For 6 films that contain phosphorus, I computed the electron affinity, ionisation energy and band gap with Quantum ESPRESSO 7.5 at the WC level, and the results are collected in the following table. The structures used here had previously been relaxed with r2SCAN.

```
crystal         crystal structure    film  electron affinity (eV)  ionisation energy (eV)  band gap (eV)
BiPO4(100)                   Cmcm  10.5 Å                     4.1                     7.3          3.178
Li4PH(001)                 I4_1/a  12.1 Å                     2.1                     3.4          1.317
AlInSbP(11-20)               P3m1   8.5 Å                     3.9                     5.2          1.265
CdGeP2(110)                 I-42d   8.1 Å                     4.4                     5.4          0.913
CdSnP2(110)                 I-42d   8.3 Å                     4.3                     5.3          0.904
OsP2(010)                    Pnnm  14.7 Å                     4.9                     5.4          0.508
```

A larger band gap usually goes with a smaller electron affinity in this table. Compared with Li4PH(001), BiPO4(100) has a larger band gap, 3.178 eV against 1.317 eV. Its electron affinity, however, is larger: 4.1 eV for BiPO4(100) and 2.1 eV for Li4PH(001). BiPO4(100) has the largest band gap in the table, at 3.178 eV, while OsP2(010) has the smallest, at 0.508 eV.